# Calculated net spin moment per atom and Fermi velocity of crystals with the rock-salt structure

Calculations with LDA (VWN) in FLEUR gave the net spin moment per atom and Fermi velocity of 10 crystals with the rock-salt structure. These values are collected in the table. All structures had first been relaxed with PBE. Mean atomic mass depends only on the formula. It is not a result of the calculations.

```
crystal  mean atomic mass (u)  net moment per atom (μB)  mean Fermi velocity (×10⁵ m/s)
NdTe                    135.9                       1.9                           0.322
NdSe                    111.6                       1.9                           0.445
NdS                      88.2                       1.8                           0.483
NdO                      80.1                       1.8                           0.650
MnSe                     67.0                       2.2                           5.066
MnS                      43.5                       2.2                           5.301
CoO                      37.5                       1.4                           1.302
NiO                      37.3                       0.0                           3.992
FeO                      35.9                       2.0                           2.917
MnO                      35.5                       2.3                           3.858
```

The Fermi velocity ranges from 0.322 ×10⁵ m/s for NdTe to 5.301 ×10⁵ m/s for MnS. Where the Fermi velocity is higher, the mean atomic mass is mostly lower. Check MnSe and FeO for yourself. MnSe has the higher Fermi velocity (5.066 ×10⁵ m/s, against 2.917 ×10⁵ m/s for FeO), yet its mean atomic mass (67.0 u) is higher than that of FeO (35.9 u). Averaged over the 3 crystals that contain manganese, the Fermi velocity is 4.742 ×10⁵ m/s. Averaged over the others, it is 1.444 ×10⁵ m/s.